The volumes per atom of 12 crystals that contain titanium were computed with VASP 6.6.1, using r2SCAN, and are shown in the following table. The mean atomic mass column needs no calculation, since it follows from the formula alone.

| crystal | mean atomic mass (u) | volume per atom (Å³) |
|---|---|---|
| HfTi3NbN5 (Imm2) | 48.5 | 10.236 |
| Na2TiCrO6 (P4/mmm) | 24.2 | 10.652 |
| HfTi3O8 (P2) | 37.5 | 10.720 |
| LiTi2AlO6 (P4/mmm) | 22.6 | 10.893 |
| TiCoSi4 (Amm2) | 36.5 | 12.871 |
| HfTi2Pb3O9 (Pmm2) | 69.3 | 13.278 |
| TiCu (WC type) | 55.7 | 14.216 |
| TiTaAl6 (Cmmm) | 48.8 | 15.632 |
| TiGe (R-3m) | 60.2 | 16.209 |
| TiIn2Ag (P3m1) | 96.3 | 20.848 |
| TiHg4GeSe8 (C2) | 111.0 | 27.661 |
| TiCdCu2Te4 (I-42m) | 99.7 | 28.973 |

- If one sorts the crystals by volume per atom, the mean atomic mass mostly increases along with it: a larger volume per atom tends to come with a higher mean atomic mass.
- The tendency does not hold for LiTi2AlO6 and HfTi3NbN5. With 10.893 Å³ against 10.236 Å³, LiTi2AlO6 has the larger volume per atom, but with 22.6 u against 48.5 u, its mean atomic mass is lower.
- The 4 crystals that contain oxygen have a mean volume per atom of 11.386 Å³. For the others, the mean is 18.331 Å³.